Here we report calculated ionisation energy and band gap for 8 films with (10-10) faces that contain selenium. All values come from SCAN calculations run in VASP 6.6.1. All structures were taken from an earlier relaxation with PBE.

| crystal | crystal structure | film | ionisation energy (eV) | band gap (eV) |
|---|---|---|---|---|
| Cd2SeS(10-10) | – | 8 Å, S at the surface | 6.23 | 1.813 |
| Mg6Te2SeS3(10-10) | P31m | 19.2 Å | 6.19 | 2.907 |
| HgSe(10-10) | P3_221 | 12.4 Å | 6.01 | 1.573 |
| CdSe(10-10) | – | 8 Å, Se at the surface | 5.97 | 1.626 |
| Cd3Te2Se(10-10) | – | 12 Å, Se at the surface | 5.77 | 1.346 |
| Cd6Te5Se(10-10) | P31m | 20.8 Å | 5.56 | 1.237 |
| Cd2TeSe(10-10) | – | 8 Å, Te at the surface | 5.30 | 1.236 |
| Pb4SeS3(10-10) | R-3m | 6.2 Å | 4.83 | 0.501 |

Looking at the band gap, the largest value belongs to Mg6Te2SeS3(10-10) (2.907 eV) and the smallest to Pb4SeS3(10-10) (0.501 eV). Crystals with a higher ionisation energy mostly show a larger band gap too, although not every pair need follow this. One departure concerns Cd2SeS(10-10) and Mg6Te2SeS3(10-10). With 6.23 eV, Cd2SeS(10-10) has a higher ionisation energy than Mg6Te2SeS3(10-10) with 6.19 eV, but its band gap is smaller: 1.813 eV compared with 2.907 eV.